## Calculated mean nearest-neighbour distance, density of states near the Fermi level and density for crystals of space group P4/mmm that contain silicon

The table lists mean nearest-neighbour distance, density of states near the Fermi level and density for 9 crystals of space group P4/mmm that contain silicon, all calculated with PBEsol in the unnamed code.

\begin{tabular}{lrrr}
\hline
crystal & mean nearest-neighbour distance (Å) & DOS within 0.2 eV of the Fermi level (states/eV per atom) & density (g/cm³) \\
\hline
La6MgSi & 3.373 & 1.3 & 6.3 \\
La2NiSiTe6 & 2.741 & 0.6 & 6.8 \\
Nb5WSi4 & 2.722 & 0.7 & 8.1 \\
NbCoSi2 & 2.596 & 0.7 & 6.7 \\
La2NiSiSe6 & 2.549 & 0.4 & 6.4 \\
IrRuSi2 & 2.544 & 0.7 & 11.4 \\
La2NiSiS6 & 2.430 & 0.3 & 5.0 \\
Ni5Si3Ge2 & 2.428 & 0.3 & 7.4 \\
La2NiSiO6 & 1.968 & 0.2 & 7.1 \\
\hline
\end{tabular}

IrRuSi2 has the highest density of the set, 11.4 g/cm³, while the lowest density is that of La2NiSiS6, 5.0 g/cm³. For this set, mean nearest-neighbour distance shows no obvious dependence on density.

The 5 crystals that contain lanthanum have a mean density of 6.3 g/cm³, against 8.4 g/cm³ for the rest. The density of La6MgSi is 6.3 g/cm³, close to the 6.4 g/cm³ of La2NiSiSe6, yet the mean nearest-neighbour distance is 3.373 Å for one and 2.549 Å for the other.